We calculated the bulk modulus, mean nearest-neighbour distance, shear modulus and minimum optical phonon frequency of 9 crystals that contain nitrogen with PET-OMAD-S, using UPET 0.3.1, and the results are collected in the following table.

| crystal | structure | bulk modulus (GPa) | mean nearest-neighbour distance (Å) | shear modulus (GPa) | min. optical phonon at Γ (cm⁻¹) |
|---|---|---|---|---|---|
| YAlInN3 | C2/m | 171.26 | 2.1450 | 101.55 | -244.6 |
| ZrTaV2N4 | R-3m | 280.16 | 2.1155 | 105.09 | -210.2 |
| La2Sc3N5 | Immm | 142.50 | 2.2618 | 83.19 | -56.0 |
| Y2Sc2InN5 | R3m | 178.04 | 2.3157 | 111.34 | 86.7 |
| Hf4C3N | Cmmm | 240.06 | 2.2861 | 169.93 | 118.4 |
| Ti2MoN3 | P-3m1 | 284.54 | 2.1018 | 122.11 | 130.9 |
| HfTi7N8 | P2/m | 263.37 | 2.1023 | 159.72 | 131.7 |
| ZrTiN | Cmmm | 183.37 | 2.1339 | 117.96 | 136.3 |
| Ta5VN6 | Cm | 294.74 | 2.0609 | 174.81 | 153.5 |

The data suggest that the shear modulus is generally higher in crystals whose minimum optical phonon frequency is higher. Not all crystals follow this pattern. The minimum optical phonon frequency is higher for ZrTiN (136.3 cm⁻¹) than for Hf4C3N (118.4 cm⁻¹), whereas the shear modulus of ZrTiN (117.96 GPa) is lower than that of Hf4C3N (169.93 GPa).

The mean minimum optical phonon frequency is 133.0 cm⁻¹ for the 3 crystals that contain titanium and -25.4 cm⁻¹ for the rest of the set. The highest minimum optical phonon frequency in the table is that of Ta5VN6, at 153.5 cm⁻¹, whereas YAlInN3, at -244.6 cm⁻¹, has the lowest. In the phonon frequencies listed in the table, negative values denote imaginary frequencies. An imaginary frequency indicates that the structure is not stable in this form.